## Mean nearest-neighbour distance and minimum direct gap of crystals of three elements

For 8 crystals of three elements the calculated mean nearest-neighbour distance and minimum direct gap are given below. The calculations used PBE and were run in CP2K.

```
crystal,mean nearest-neighbour distance (Å),minimum direct gap (eV)
AlBiO4 (P6_3mc),1.7843,0.489
Pb2TeS (C2/m),3.0286,0.666
HfAu2S3 (Cc),2.3513,2.075
SiPbO4 (I-4),1.7245,2.165
NaLiO (half-Heusler),2.2706,2.850
LiTaO3 (cubic perovskite),2.1290,3.334
Ti3GeO8 (C2),1.7910,3.492
LaScO3 (C2/m),2.1690,3.856
```

Knowing the minimum direct gap of a crystal here says little about its mean nearest-neighbour distance. The mean nearest-neighbour distance is largest for Pb2TeS, with 3.0286 Å, and smallest for SiPbO4, with 1.7245 Å.